For 10 tantalum-doped crystals, the change in volume per atom and distance to the site's neighbours were calculated with PBEsol, using VASP 6.6.1, and are collected in the table.

\begin{tabular}{lrrrr}
\hline
crystal & crystal structure & defect & change in volume (\%) & mean distance to neighbours (Å) \\
\hline
Nb3Pt & Pm-3n & Ta-doped, cell of 32 atoms & 0.03 & 2.978 \\
WMoO6 & P4/n & Ta-doped, cell of 32 atoms & 4.36 & 1.926 \\
Hf2CN & C2/m & Ta-doped, cell of 32 atoms & -0.63 & 2.246 \\
Zr3HfO8 & I-42m & Ta-doped, cell of 48 atoms & -0.38 & 1.992 \\
Li2ZrWO6 & R3 & Ta-doped, cell of 40 atoms & 0.71 & 1.985 \\
ZrHfO4 & I4\_1/a & Ta-doped, cell of 24 atoms & -0.17 & 1.998 \\
LiNbZnO4 & P4\_122 & Ta-doped, cell of 28 atoms & 0.15 & 2.002 \\
Ti2AlC & P6\_3/mmc & Ta-doped, cell of 32 atoms & 0.24 & 2.124 \\
ReWO6 & P4/mmm & Ta-doped, cell of 32 atoms & 0.95 & 1.951 \\
ScN & rock salt & Ta-doped, cell of 32 atoms & -0.98 & 2.152 \\
\hline
\end{tabular}

Where the change in volume per atom is larger, the distance to the site's neighbours is usually smaller. One exception is given by Ta-doped Ti2AlC and Ta-doped Zr3HfO8, with values of change in volume per atom of 0.24 % and -0.38 % and values of distance to the site's neighbours of 2.124 Å and 1.992 Å. Here the crystal with the larger change in volume per atom, Ta-doped Ti2AlC, has the larger distance to the site's neighbours. A further exception is given by Ta-doped Nb3Pt and Ta-doped ScN: the change in volume per atom of Ta-doped Nb3Pt is larger (0.03 % against -0.98 %), yet its distance to the site's neighbours is larger (2.978 Å against 2.152 Å). Averaged over the 3 crystals that contain tungsten, the change in volume per atom is 2.01 %. The remaining crystals average -0.25 %.